Calculations with HSE06@PBE in GPAW were carried out for 18 films that contain magnesium, and the resulting ionisation energy, electron affinity and minimum direct gap are tabulated below. Prior to these calculations, the structures had been relaxed with r2SCAN.

```
crystal	crystal structure	film	ionisation energy (eV)	electron affinity (eV)	minimum direct gap (eV)
MgGeP2(110)	I-42d	6.1 Å	5.730	4.46	1.270
Mg2Ge(111)	antifluorite	7.3 Å	3.608	2.45	1.320
Mg2SnS3(10-10)	P-3m1	9.8 Å	4.643	3.04	1.600
Mg2Si(111)	antifluorite	3.7 Å	3.875	2.57	1.613
Mg3Se2S(10-10)	P-3m1	9.8 Å	4.982	3.36	1.648
MgGeN2(11-20)	R3m	9.6 Å	5.761	3.83	1.932
Mg3P2(111)	Pn-3m	10.4 Å	4.624	2.57	2.075
MgPbS2(010)	Pmmn	8.5 Å	4.915	2.97	2.196
MgCdTe2(11-20)	R3m	11.4 Å	5.946	3.48	2.470
Mg2PCl(11-20)	P-6m2	6.7 Å	5.375	2.98	2.554
MgS2(11-20)	R-3m	3.9 Å	6.330	3.55	2.989
MgTe(10-10)	wurtzite	11.9 Å	6.274	3.03	3.243
MgZn2Te3(100)	Imm2	4.4 Å	6.080	2.70	3.375
Mg4Se3S(11-20)	P-6m2	4.5 Å	6.475	2.99	3.485
MgSe(11-20)	wurtzite	6.3 Å	6.679	2.97	3.713
MgC2(001)	I4/mmm	11.2 Å	7.652	4.11	3.849
MgZnO2(11-20)	P3m1	8.2 Å	7.151	3.25	3.899
MgSiO3(001)	C2/c	4.9 Å	7.086	1.98	5.139
```

Crystals with a higher ionisation energy tend to have a larger minimum direct gap as well. This does not hold for MgGeP2(110) and Mg3P2(111). The ionisation energy of MgGeP2(110) is higher, 5.730 eV against 4.624 eV, while its minimum direct gap is smaller, 1.270 eV against 2.075 eV.